All 14 crystals of space group P4/mmm that contain molybdenum in the table were run with PBEsol in the unnamed plane-wave code, and the columns give phonon-limited resistivity at 300 K and bulk modulus.

| crystal | resistivity from phonons at 300 K (μΩ cm) | bulk modulus (GPa) |
|---|---|---|
| Ti3Rh2Mo | 29.07 | 201 |
| Cu2RuMo | 16.00 | 234 |
| TaMo7 | 7.04 | 271 |
| Ru2WMo | 13.48 | 316 |
| Ti2Al5Mo | 43.06 | 129 |
| NbMo3 | 4.46 | 257 |
| Ti2TaMo3 | 22.81 | 202 |
| Ta2NbMo3 | 4.49 | 243 |
| NbCu6Mo | 36.60 | 192 |
| AlCu2Mo3 | 18.81 | 212 |
| W3Mo | 5.35 | 313 |
| Ta3Mo | 11.42 | 224 |
| Nb5Mo3 | 6.56 | 218 |
| Ti2NiMo | 29.38 | 175 |

The highest bulk modulus in the table belongs to Ru2WMo at 316 GPa, and the lowest to Ti2Al5Mo at 129 GPa. Mostly, the crystals with a higher bulk modulus show a lower phonon-limited resistivity at 300 K. Ru2WMo goes against this: its bulk modulus is higher than that of Ta2NbMo3 (316 GPa against 243 GPa), yet its phonon-limited resistivity at 300 K is higher, 13.48 μΩ cm against 4.49 μΩ cm. The 4 crystals that contain titanium have a mean bulk modulus of 177 GPa, the others one of 248 GPa.